# Work function and density of states near the Fermi level of films with (10-10) faces

This section reports calculated work function and density of states near the Fermi level for 8 films with (10-10) faces. All values come from PBEsol calculations carried out in Quantum ESPRESSO.

| crystal | crystal structure | film | work function (eV) | DOS within 0.2 eV of the Fermi level (states/eV per atom) |
|---|---|---|---|---|
| Y(10-10) | hcp | 9.3 Å | 3.4 | 1.975 |
| Nb2N(10-10) | P-31m | 4.6 Å | 3.6 | 0.707 |
| Ti(10-10) | – | 10 Å, Ti at the surface | 3.9 | 1.620 |
| AuSn(10-10) | NiAs type | 11.3 Å | 4.3 | 0.492 |
| Al5Ru3Ge(10-10) | – | 15 Å, Ge at the surface | 4.6 | 0.600 |
| Al3Pt2(10-10) | – | 11 Å, Al at the surface | 4.8 | 0.288 |
| Ni2Ge(10-10) | P6_3/mmc | 6.9 Å | 4.8 | 0.708 |
| Pt2Ge(10-10) | P-62m | 11.8 Å | 5.2 | 0.314 |

The largest work function in the table belongs to Pt2Ge(10-10) (5.2 eV). The smallest work function belongs to Y(10-10) (3.4 eV). Taken as a whole, the table suggests that a lower density of states near the Fermi level usually accompanies a larger work function. One departure from the trend involves Ni2Ge(10-10) and AuSn(10-10). The work function is 4.8 eV for Ni2Ge(10-10) and 4.3 eV for AuSn(10-10), whereas the density of states near the Fermi level is 0.708 states/eV per atom and 0.492 states/eV per atom respectively, so the density of states near the Fermi level of Ni2Ge(10-10) is higher despite its larger work function.